The table lists the defect formation energy, maximum atomic spin moment and maximum shift of a host atom of 6 point defects in crystals that contain antimony. All values were calculated with PBE in VASP 6.6.1.

```
crystal    crystal structure                               defect  defect formation energy (eV)  max. spin moment of an atom (μB)  max. shift of a host atom (Å)
In2SbAs                P-4m2    As interstitial, cell of 33 atoms                         1.840                              0.13                          1.290
B2SbAs                   R3m         As vacancy, cell of 27 atoms                         5.383                              0.17                          0.318
KSbP2S7                   C2          P vacancy, cell of 32 atoms                         1.939                              0.19                          2.503
TiPbSb2                  R3m  Ti-on-Pb antisite, cell of 28 atoms                         0.474                              0.58                          0.407
InNi2SbO6                 R3  Sb-on-In antisite, cell of 40 atoms                         1.440                              1.57                          0.047
MnPtSb          half-Heusler  Sb-on-Mn antisite, cell of 24 atoms                         0.786                              3.90                          0.097
```

The As vacancy in B2SbAs has the highest defect formation energy in the table, at 5.383 eV. The Ti-on-Pb antisite in TiPbSb2 has the lowest defect formation energy, at 0.474 eV. The defect formation energy and the maximum atomic spin moment tend to move in opposite directions. A crystal with a higher defect formation energy usually has a smaller maximum atomic spin moment. An exception is the As vacancy in B2SbAs. Its defect formation energy is higher than that of the As interstitial in In2SbAs, at 5.383 eV against 1.840 eV. Its maximum atomic spin moment is larger, though, at 0.17 μB against 0.13 μB.

The defect energies are for neutral defects. Atoms are exchanged with the pure elements.